The table below gives the density and volume per atom of 11 crystals of space group P3m1, which I calculated with PET-MAD-S 1.6 in UPET 0.3.1. The mean atomic mass column comes from the formula alone, not from the calculations.

| crystal | density (g/cm³) | mean atomic mass (u) | volume per atom (Å³) |
|---|---|---|---|
| SiGe4Sn3 | 5.174 | 84.34 | 27.070 |
| Zn5SnTeSe5 | 5.165 | 80.67 | 25.938 |
| AlGa3Sb2As2 | 5.054 | 78.69 | 25.856 |
| AlIn3As3N | 5.409 | 76.28 | 23.416 |
| Na4PBr2N | 2.714 | 37.09 | 22.698 |
| MgHg2AsP | 8.018 | 106.28 | 22.011 |
| GaInAsN | 5.987 | 68.37 | 18.961 |
| Ga5In3As4N4 | 5.935 | 65.55 | 18.341 |
| AlGaBP3 | 3.187 | 33.41 | 17.407 |
| ZrSi3Ge2C2 | 4.762 | 43.10 | 15.029 |
| TaSi2C3 | 6.520 | 45.53 | 11.594 |

- On the whole, the mean atomic mass rises with the volume per atom, though not for every pair.
- AlGa3Sb2As2 goes against this. Its volume per atom is larger than that of MgHg2AsP (25.856 Å³ against 22.011 Å³), yet its mean atomic mass is lower (78.69 u against 106.28 u).
- At the top end of volume per atom is SiGe4Sn3 with 27.070 Å³. At the bottom end is TaSi2C3 with 11.594 Å³.